The table lists density of states near the Fermi level and work function for 13 films with (11-20) faces, calculated with PBEsol in CP2K 2026.2. Structural relaxation preceded these calculations and was done with PBE.

| crystal | crystal structure | film | DOS within 0.2 eV of the Fermi level (states/eV per atom) | work function (eV) |
|---|---|---|---|---|
| ZnCuSeS(11-20) | P3m1 | 5.7 Å | 0.79 | 5.7 |
| IrRu(11-20) | WC type | 9.6 Å | 1.41 | 4.9 |
| Ga3CoCu(11-20) | P3m1 | 8.2 Å | 0.48 | 4.8 |
| Li2ZnSi3(11-20) | P3m1 | 6.1 Å | 0.37 | 4.6 |
| CuAuSn2(11-20) | P-3m1 | 8.6 Å | 0.47 | 4.6 |
| TaWN2(11-20) | P-6m2 | 8.7 Å | 0.35 | 4.5 |
| WMoN2(11-20) | P3m1 | 8.8 Å | 0.56 | 4.4 |
| HfVWC3(11-20) | P3m1 | 9.4 Å | 0.31 | 4.2 |
| Mo2N(11-20) | R-3m | 5.8 Å | 0.73 | 4.1 |
| HfNb2VC4(11-20) | R3m | 4.7 Å | 0.56 | 4.1 |
| CaV2As2(11-20) | P-3m1 | 7.9 Å | 0.75 | 3.8 |
| TiNbInC(11-20) | P-6m2 | 6.3 Å | 0.61 | 3.7 |
| HfTiCN(11-20) | R3m | 4.7 Å | 0.34 | 3.6 |

The density of states near the Fermi level is highest for IrRu(11-20), at 1.41 states/eV per atom, and lowest for HfVWC3(11-20), at 0.31 states/eV per atom. No clear link between the density of states near the Fermi level and the work function appears here.